## Calculated elastic constant C33, elastic constant C11 and mean nearest-neighbour distance of crystals that contain nickel

Calculated with r2SCAN in the unnamed code, the elastic constant C33, elastic constant C11 and mean nearest-neighbour distance of 16 crystals that contain nickel are set out below.

\begin{tabular}{lrrrr}
\hline
crystal & structure & C33 (GPa) & C11 (GPa) & mean nearest-neighbour distance (Å) \\
\hline
AlNi & CsCl type & 232.10 & 229.9 & 2.48 \\
AlNiRh & P3m1 & 403.67 & 335.8 & 2.47 \\
CaCoNiGe2 & I-4m2 & 151.14 & 184.9 & 2.50 \\
LiNi8 & I4/mmm & 249.11 & 320.1 & 2.43 \\
Ti2GaNi2P & R3m & 299.44 & 283.9 & 2.37 \\
ZrNiP2 & P4/nmm & 259.35 & 275.9 & 2.45 \\
TaAlNiCu & P4mm & 242.70 & 223.8 & 2.53 \\
Ni2Ir7 & P-31m & 640.40 & 621.4 & 2.63 \\
CoNi2IrSi8 & R-3m & 324.68 & 284.2 & 2.32 \\
Al4Ni3Ag & P4/mmm & 204.08 & 201.4 & 2.50 \\
Al3CoNiRu & P4mm & 352.17 & 319.3 & 2.50 \\
Ti2InNi2P & R3m & 250.53 & 242.0 & 2.36 \\
MnNiF6 & R-3 & 119.65 & 81.0 & 1.84 \\
Zr12MnNiTe4 & P-62m & 184.15 & 199.7 & 2.81 \\
TaAlCoNi & P4mm & 318.03 & 313.8 & 2.50 \\
Ni4W & I4/m & 346.16 & 368.2 & 2.51 \\
\hline
\end{tabular}

The elastic constant C11 ranges from 81.0 GPa for MnNiF6 to 621.4 GPa for Ni2Ir7. The elastic constants C11 and elastic constants C33 broadly rise together: crystals with a higher elastic constant C11 mostly show a higher elastic constant C33. The tendency does not hold for LiNi8 and Ti2GaNi2P. Here the crystal with the higher elastic constant C11, LiNi8 (320.1 GPa against 283.9 GPa), has the lower elastic constant C33 (249.11 GPa against 299.44 GPa).